**Outward shift of the neighbours and maximum shift of a host atom, computed for indium vacancies**

The table below lists outward shift of the neighbours and maximum shift of a host atom for 11 indium vacancies, all calculated with r2SCAN in VASP 6.6.1.

| crystal | crystal structure | defect | mean outward shift of neighbours (Å) | max. shift of a host atom (Å) |
|---|---|---|---|---|
| AlIn4As5 | R3m | In vacancy (site 1 of 4), cell of 29 atoms | -0.260 | 0.31 |
| InTe | rock salt | In vacancy, cell of 31 atoms | 0.032 | 0.04 |
| TaNbIn2N4 | P-6m2 | In vacancy, cell of 31 atoms | 0.127 | 0.14 |
| Hf2InC | P6_3/mmc | In vacancy, cell of 31 atoms | -0.003 | 0.03 |
| Al2GaIn3Sb6 | P3m1 | In vacancy (site 1 of 3), cell of 35 atoms | -0.430 | 0.45 |
| Al2GaIn2P5 | R3m | In vacancy (site 2 of 2), cell of 29 atoms | -0.212 | 0.33 |
| AlInSbP | R3m | In vacancy, cell of 27 atoms | -0.075 | 0.11 |
| In3SbAs2 | Cm | In vacancy (site 5 of 6), cell of 23 atoms | -0.159 | 0.23 |
| AlGaInSb3 | Cm | In vacancy (site 2 of 2), cell of 23 atoms | -0.292 | 0.36 |
| Ga2InAu2 | P6_3/mmc | In vacancy, cell of 29 atoms | -0.015 | 0.08 |
| Y3InC | Pm-3m | In vacancy, cell of 34 atoms | 0.070 | 0.08 |

- The outward shift of the neighbours and the maximum shift of a host atom mostly move in opposite directions in this table.
- Against the trend, the In vacancy in TaNbIn2N4 combines a larger outward shift of the neighbours than the In vacancy in Hf2InC (0.127 Å versus -0.003 Å) with a larger maximum shift of a host atom (0.14 Å versus 0.03 Å).
- Among the 5 crystals that contain aluminium, the outward shift of the neighbours averages -0.254 Å. The remaining crystals average 0.009 Å.
- Between the In vacancy in Al2GaIn3Sb6, at -0.430 Å, and the In vacancy in TaNbIn2N4, at 0.127 Å, lie all other outward shifts of the neighbours of the table.